This page collects calculated work function and net spin moment per atom for 7 films with (010) faces. The calculations were carried out in CP2K 2026.2 at the LDA level. Prior to these calculations, the structures were relaxed with PBEsol.

```
crystal,crystal structure,film,work function (eV),net moment per atom (μB)
Zr2Ti2VN5(010),Imm2,6.5 Å,3.2,0.000
MnCrAs2(010),Pmc2_1,6.1 Å,3.4,1.251
FeNiB(010),Ima2,5.0 Å,3.9,0.867
TiVSi2(010),Cmmm,6.3 Å,4.2,0.125
Fe3Co(010),Immm,5.9 Å,4.6,2.458
Ti2VSi3(010),Amm2,3.7 Å,4.7,0.000
FeB4(010),Pnnm,7.9 Å,6.1,0.059
```

When the work function and the net spin moment per atom are compared across the table, no consistent relation is found. A mean net spin moment per atom of 0.042 μB is found for the 3 crystals that contain vanadium, compared with 1.159 μB for the rest.